## Results for sheets that contain hydrogen, energy above the bulk, electron affinity, ionisation energy and band gap

This log entry collects the energy above the bulk, electron affinity, ionisation energy and band gap of 12 sheets that contain hydrogen, calculated at the r2SCAN+D3(BJ) level in VASP.

| crystal | form | energy above the bulk (J/m²) | electron affinity (eV) | ionisation energy (eV) | band gap (eV) |
|---|---|---|---|---|---|
| SiH | 4 layers | 0.18 | 2.979 | 5.293 | 2.31 |
| MgAl2H8 | 2 layers | 0.41 | 2.800 | 8.145 | 5.34 |
| CdH2O2 | 4 layers | 0.61 | 2.087 | 4.483 | 2.40 |
| SnH4N2F2 | single layer | 0.52 | 1.923 | 6.256 | 4.33 |
| ZnCdH4O4 | single layer | 0.61 | 1.459 | 4.307 | 2.85 |
| MgCdH4O4 | 2 layers | 0.63 | 1.169 | 4.279 | 3.11 |
| AlHO2 | 2 layers | 1.09 | 0.725 | 5.893 | 5.17 |
| ScHO2 | 2 layers | 0.93 | 0.659 | 5.567 | 4.91 |
| LiHO | 2 layers | 0.46 | 0.627 | 5.273 | 4.65 |
| CaH2O2 | 3 layers | 0.53 | 0.615 | 5.090 | 4.47 |
| Mg2H2O3 | single layer | 0.59 | 0.597 | 3.992 | 3.39 |
| MgH2O2 | 3 layers | 0.67 | 0.561 | 4.654 | 4.09 |

Sorting by ionisation energy roughly sorts by band gap as well, with a higher ionisation energy usually meaning a larger band gap. Not every pair follows the tendency. The ionisation energy of SiH is higher than that of Mg2H2O3 (5.293 eV versus 3.992 eV), while its band gap of 2.31 eV is smaller than the 3.39 eV of Mg2H2O3.